# Calculated volume per atom, shear modulus and bulk modulus of crystals that contain magnesium

The table lists the volume per atom, shear modulus and bulk modulus of 11 crystals that contain magnesium, calculated with PW91 in SIESTA.

```
crystal	structure	volume per atom (Å³)	shear modulus (GPa)	bulk modulus (GPa)
MgO	Pm-3n	15.2	31	84.58
MgCdAsCl	P-6m2	26.5	16	44.01
MgTe	zinc blende	34.9	13	35.32
MgGeN2	R3m	12.6	65	121.01
MgHg2N2	P-3m1	14.5	38	102.06
MgW2	cubic Laves	18.4	67	171.49
Mg2CdSb2	P-3m1	27.7	6	41.77
LiMg	CsCl type	20.3	20	28.51
MgO	zinc blende	12.4	42	108.06
MgGeN2	P3m1	12.6	65	120.84
MgAu	CsCl type	17.8	41	98.88
```

Where the volume per atom is larger, the shear modulus is usually lower, although the relation is not strict. MgW2 does not follow this pattern: its volume per atom is larger than that of MgHg2N2 (18.4 Å³ against 14.5 Å³), yet its shear modulus is higher (67 GPa against 38 GPa). Crystals that contain nitrogen, of which there are 3, have a mean volume per atom of 13.2 Å³. The rest average 21.6 Å³.